I ran 14 selenium vacancies in crystals that contain sulfur through VASP 6.6.1 at the PBE+D3(BJ) level. The table gives their outward shift of the neighbours and maximum shift of a host atom.

```
crystal    crystal structure                                       defect  mean outward shift of neighbours (Å)  max. shift of a host atom (Å)
Ti2SeS3                 P3m1                 Se vacancy, cell of 23 atoms                                 0.245                          0.773
SnSeS                   P3m1   Se vacancy (site 2 of 2), cell of 23 atoms                                 0.000                          0.645
TaNbSe2S2              P-6m2                 Se vacancy, cell of 23 atoms                                 0.201                          0.385
Sb4Se3S3                  Pm   Se vacancy (site 5 of 6), cell of 39 atoms                                -0.244                          0.260
TaWSe2S2               P-6m2                 Se vacancy, cell of 23 atoms                                -0.101                          0.133
TaWSe3S                 P3m1   Se vacancy (site 1 of 3), cell of 23 atoms                                -0.105                          0.130
Hf4TeSe6S                 Pm   Se vacancy (site 2 of 6), cell of 23 atoms                                 0.047                          0.103
TiSeS                  P-3m1                 Se vacancy, cell of 23 atoms                                 0.091                          0.092
Zr2SeS3                 P3m1                 Se vacancy, cell of 23 atoms                                 0.055                          0.059
ZrHfSe2S2               P3m1  Se vacancy (next to 3 Zr), cell of 23 atoms                                 0.055                          0.056
MoSeS                  P-3m1                 Se vacancy, cell of 23 atoms                                -0.040                          0.049
Hf2TeSe2S               P3m1   Se vacancy (site 1 of 2), cell of 23 atoms                                 0.036                          0.037
Mo2SeS3                P-3m1                 Se vacancy, cell of 35 atoms                                -0.034                          0.036
HfTiSeS3                P3m1                 Se vacancy, cell of 23 atoms                                 0.025                          0.025
```

The maximum shift of a host atom ranges from 0.025 Å for the Se vacancy in HfTiSeS3 to 0.773 Å for the Se vacancy in Ti2SeS3. Sorting by maximum shift of a host atom doesn't put the outward shifts of the neighbours in any clear order.